Comparing films that contain zinc by electron affinity, ionisation energy and minimum direct gap

Below are 8 films that contain zinc with their electron affinity, ionisation energy and minimum direct gap, as calculated in GPAW with PBEsol+D3(BJ). The crystal structures had been relaxed with PBE before these calculations.

```
crystal           crystal structure                    film  electron affinity (eV)  ionisation energy (eV)  minimum direct gap (eV)
Mg2ZnSnO4(001)                    –  9 Å, Sn at the surface                     2.8                    4.62                      2.4
ZnBeSe2(110)                  I-42d                   3.9 Å                     2.8                    6.13                      3.3
ZnCdTe2(11-20)                  R3m                   9.0 Å                     3.9                    5.34                      1.5
ZnSe(110)               zinc blende                  10.1 Å                     4.0                    5.73                      1.7
HgZnTe2(11-20)                  R3m                   6.8 Å                     4.1                    5.14                      1.1
ZnSiN2(11-20)                   R3m                   4.6 Å                     4.6                    5.61                      1.4
ZnHg2SeS2(11-20)               P3m1                   8.3 Å                     4.7                    5.72                      1.0
ZnO(10-10)                 wurtzite                  11.4 Å                     5.1                    5.90                      0.9
```

The largest minimum direct gap in the table belongs to ZnBeSe2(110) (3.3 eV), the smallest minimum direct gap to ZnO(10-10) (0.9 eV). There is a rough trend that the minimum direct gap is smaller where the electron affinity is larger. ZnSe(110) and ZnCdTe2(11-20) do not follow this. The electron affinity of ZnSe(110) is larger (4.0 eV versus 3.9 eV), but its minimum direct gap of 1.7 eV is larger than the 1.5 eV of ZnCdTe2(11-20).